Using UPET 0.3.1 with PET-OMat-S+D3(BJ), we computed substitution energy and distance to the site's neighbours for 7 lead-doped crystals that contain bromine. The values follow.

```
crystal    crystal structure                                                               defect  substitution energy (eV)  mean distance to neighbours (Å)
Bi2BrClO2               P4mm                                           Pb-doped, cell of 24 atoms                       0.6                             2.52
Rb2SnBr6               Fm-3m                                           Pb-doped, cell of 36 atoms                       1.4                             2.73
TiBr3                      –                                    Pb-doped, sheet, cell of 32 atoms                       1.5                             2.94
AuBr                P4_2/ncm  Pb-doped, −1.6% biaxial strain in the (001) plane, cell of 32 atoms                      -0.8                             2.95
SbBr3                    R-3                                           Pb-doped, cell of 32 atoms                      -0.4                             3.01
BiSbBr6                   R3                                           Pb-doped, cell of 32 atoms                       0.1                             3.01
NaBr               rock salt                                           Pb-doped, cell of 32 atoms                       3.3                             3.05
```

The substitution energy and the distance to the site's neighbours show no clear relation in this table.

Neutral defects only. Atoms are exchanged with the pure elements.